Here are 7 crystals of four elements with their minimum direct gap and effective hole mass. Every value comes from a PBE calculation in Quantum ESPRESSO.

<table>
<tr><th>crystal</th><th>minimum direct gap (eV)</th><th>hole mass (mₑ)</th></tr>
<tr><td>Sr2CaZr2O7 (I4mm)</td><td>3.43</td><td>1.414</td></tr>
<tr><td>CaYScO4 (I4mm)</td><td>3.62</td><td>1.387</td></tr>
<tr><td>Ca2MgZn2O5 (R3m)</td><td>1.49</td><td>0.989</td></tr>
<tr><td>CsTlHBr (P4mm)</td><td>1.82</td><td>0.779</td></tr>
<tr><td>SiGe2PbS5 (Cm)</td><td>1.17</td><td>0.535</td></tr>
<tr><td>BaCu2PI (I4mm)</td><td>0.66</td><td>0.465</td></tr>
<tr><td>K2ZrWCl6 (P-3m1)</td><td>0.53</td><td>0.288</td></tr>
</table>

The effective hole mass spans from K2ZrWCl6, at 0.288 mₑ, to Sr2CaZr2O7, at 1.414 mₑ. Sort by effective hole mass and the minimum direct gap mostly climbs along, though a few crystals step out of line. The trend fails for Sr2CaZr2O7 and CaYScO4. Sr2CaZr2O7 leads in effective hole mass, 1.414 mₑ to 1.387 mₑ, and yet its minimum direct gap of 3.43 eV is smaller than the 3.62 eV of CaYScO4. Split the table: the 3 crystals that contain calcium average 1.263 mₑ in effective hole mass, the remaining ones 0.517 mₑ. Whether all of these crystals can be made is not something these calculations show. Some exist only on paper so far.